The table lists the outward shift of the neighbours and defect formation energy of 19 point defects in crystals that contain germanium, calculated with PBEsol in GPAW.

```
crystal      crystal structure                                                                  defect  mean outward shift of neighbours (Å)  defect formation energy (eV)
GeSnO4                    Cmmm                                            Ge vacancy, cell of 23 atoms                                 0.136                         11.79
Zr2SiGeO8                  I-4                       Ge-on-Zr antisite (site 2 of 2), cell of 24 atoms                                -0.049                          8.17
ZnGeN2                     R3m  Zn vacancy, −0.8% biaxial strain in the (0001) plane, cell of 27 atoms                                -0.012                          4.02
Mo2SiGe3                Pmc2_1                                            Si vacancy, cell of 23 atoms                                -0.049                          3.12
Sr2Al2GaGe                Pmm2                                            Ge vacancy, cell of 23 atoms                                -0.118                          2.50
Si2Ge5Sn                  P3m1                             Ge vacancy (next to 4 Si), cell of 31 atoms                                -0.603                          2.34
Si4GeSn3                 P-43m                                            Si vacancy, cell of 31 atoms                                -0.314                          1.71
Si2Ge5C                   P3m1                        C-on-Si antisite (site 1 of 2), cell of 32 atoms                                -0.280                          1.60
Si3Ge2Sn                  P3m1                    Si vacancy (next to 1 Si and 3 Sn), cell of 23 atoms                                -0.385                          1.24
ZnGeAs2                  I-42d                                     As-on-Ge antisite, cell of 32 atoms                                 0.071                          0.99
Ge2SeS                       –                       Ge vacancy (5-fold site), sheet, cell of 35 atoms                                 0.045                          0.97
Ge5C                     I-4m2                              Ge vacancy (site 1 of 3), cell of 29 atoms                                -0.448                          0.32
Si6Ge7Sn                    R3                       Sn-on-Si antisite (site 1 of 2), cell of 28 atoms                                 0.170                          0.22
SiGe4                     Imma                       Si-on-Ge antisite (site 4 of 4), cell of 30 atoms                                -0.039                          0.03
Si5Ge4Sn3C4               P3m1                               C vacancy (site 1 of 4), cell of 47 atoms                                -0.146                         -0.02
Si2Ge2SnC                 P3m1                      Si-on-Ge antisite (next to 4 Si), cell of 24 atoms                                -0.031                         -0.08
Si5GeSn2                  Cmm2                                     Si-on-Sn antisite, cell of 32 atoms                                -0.172                         -0.25
Si4Ge2SnC3                P3m1                        Ge-on-C antisite (site 2 of 3), cell of 30 atoms                                 0.332                         -0.36
Si3GeC2                   P3m1                                            Ge vacancy, cell of 23 atoms                                -0.100                         -1.02
```

Sorting by the outward shift of the neighbours did not bring the defect formation energy into any clear order here. Of all entries, the Ge vacancy in GeSnO4 gave the highest defect formation energy (11.79 eV) and the Ge vacancy in Si3GeC2 the lowest (-1.02 eV).

Defect energies were given for neutral defects, with atoms exchanged against the pure elements.